The table lists the Poisson's ratio, bulk modulus and elastic constant C13 of 7 crystals that contain titanium, calculated with PBEsol in VASP 6.6.1.

```
crystal	Poisson's ratio	bulk modulus (GPa)	C13 (GPa)
TiTaW2 (P4/mmm)	0.3691	234.50	193.6
Ti3AlN4 (P3m1)	0.3692	203.47	169.8
TiAg (P4/nmm)	0.3280	122.54	101.4
ZrTi2CN2 (I4/mmm)	0.2148	265.56	118.6
TiNiSi4 (P4/mmm)	0.2293	148.91	100.4
HfTiN2 (P-6m2)	0.2610	282.57	131.7
TiV2N3 (I4/mmm)	0.2752	318.06	154.2
```

A higher elastic constant C13 tended to go with a higher Poisson's ratio. An exception appeared between HfTiN2 and TiAg. The elastic constant C13 was 131.7 GPa for HfTiN2 and 101.4 GPa for TiAg, but the Poisson's ratio was 0.2610 and 0.3280, so the Poisson's ratio of HfTiN2 was lower. TiAg and TiNiSi4 had nearly the same elastic constant C13 (101.4 GPa and 100.4 GPa) but clearly different Poisson's ratios (0.3280 and 0.2293).